All entries in the table come from RPBE calculations in PySCF and give the density of states near the Fermi level and work function of 7 films with (100) faces. Before the property calculations, each structure was relaxed with PBE.

| crystal | crystal structure | film | DOS within 0.2 eV of the Fermi level (states/eV per atom) | work function (eV) |
|---|---|---|---|---|
| LaIrSi3(100) | I4mm | 6.4 Å | 0.37 | 4.0 |
| PdBi2(100) | I4/mmm | 6.7 Å | 0.52 | 4.2 |
| Ag3Sn(100) | Pmmn | 12.2 Å | 0.27 | 4.3 |
| TaAl3(100) | I4/mmm | 5.8 Å | 0.57 | 4.3 |
| Au3Bi(100) | Pmmn | 7.0 Å | 0.44 | 4.4 |
| WSiGe(100) | I4mm | 8.2 Å | 0.55 | 4.7 |
| PtSi(100) | Pnma | 8.5 Å | 0.33 | 4.9 |

Of all entries, PtSi(100) has the largest work function, at 4.9 eV, and LaIrSi3(100) the smallest work function, at 4.0 eV. The table shows no clear relation between work function and density of states near the Fermi level.